# Computed values of density and volume per atom for crystals that contain hydrogen

The density and volume per atom of 16 crystals that contain hydrogen were obtained from PBE+D3(BJ) calculations run in VASP, and the results are tabulated here. The mean atomic mass was obtained from the formula of each crystal, not from the calculations.

| crystal | structure | density (g/cm³) | mean atomic mass (u) | volume per atom (Å³) |
|---|---|---|---|---|
| Ta2H | C222 | 15.83 | 120.97 | 12.7 |
| NiH | rock salt | 7.98 | 29.85 | 6.2 |
| Rb2HgHF2 | P4/mmm | 4.36 | 68.42 | 26.0 |
| H2Se | CdI2 type | 3.82 | 27.00 | 11.7 |
| Li3TeH | Pm-3m | 3.68 | 29.89 | 13.5 |
| CaHBr | P4/nmm | 3.53 | 40.33 | 19.0 |
| CsH | rock salt | 3.51 | 66.96 | 31.7 |
| H2Se | Cmmm | 3.49 | 27.00 | 12.9 |
| HBr | Cmc2_1 | 3.00 | 40.46 | 22.4 |
| H2C3Br | P2_1/c | 2.38 | 19.66 | 13.7 |
| K2LiAlH6 | Fm-3m | 1.73 | 11.82 | 11.3 |
| H4C5 | P2_1/c | 1.25 | 7.12 | 9.4 |
| HCl | P1 | 1.19 | 18.23 | 25.5 |
| BH8C2N | P-1 | 0.99 | 4.74 | 7.9 |
| H16CO7 | P1 | 0.86 | 5.84 | 11.3 |
| H6C2O | P1 | 0.79 | 5.12 | 10.8 |

- The calculated density was highest for Ta2H (15.83 g/cm³) and lowest for H6C2O (0.79 g/cm³).
- Where the density was higher, the mean atomic mass was usually higher too.
- One counterexample was H2Se (CdI2 type), whose density of 3.82 g/cm³ was higher than that of HBr, at 3.00 g/cm³. Its mean atomic mass, 27.00 u, was nevertheless lower than the 40.46 u found for HBr.
- Compared with H2Se (CdI2 type), HBr had heavier atoms but a larger volume per atom (22.4 Å³ against 11.7 Å³), and this made it the less dense of the two.
- Of the crystals in the table, 5 contain carbon. Their density averaged 1.25 g/cm³, whereas the others averaged 4.74 g/cm³.